### Density of states near the Fermi level and net spin moment per atom of crystals that contain iron: calculated values

The table lists the density of states near the Fermi level and net spin moment per atom of 8 crystals that contain iron, calculated with PBE in FLEUR.

```
crystal     structure  DOS within 0.2 eV of the Fermi level (states/eV per atom)  net moment per atom (μB)
FeCu3          P4/mmm                                                        0.6                      0.67
Fe2Co3Pt3       P-4m2                                                        0.8                      1.50
Fe2CoNiB2        Fmm2                                                        0.9                      0.84
Fe2Co7Ni         P3m1                                                        1.0                      1.68
Fe5Pd           P-3m1                                                        1.0                      2.27
FeCo3      Cu3Au type                                                        1.0                      1.86
Fe2Co7Pd         P3m1                                                        1.0                      1.68
Fe2Co7Pt         P3m1                                                        1.0                      1.70
```

Most crystals with a larger net spin moment per atom also show a higher density of states near the Fermi level. One exception is Fe2Co3Pt3 against Fe2CoNiB2: Fe2Co3Pt3 has the larger net spin moment per atom (1.50 μB against 0.84 μB), yet its density of states near the Fermi level is lower (0.8 states/eV per atom against 0.9 states/eV per atom). The extremes of net spin moment per atom are 2.27 μB for Fe5Pd and 0.67 μB for FeCu3.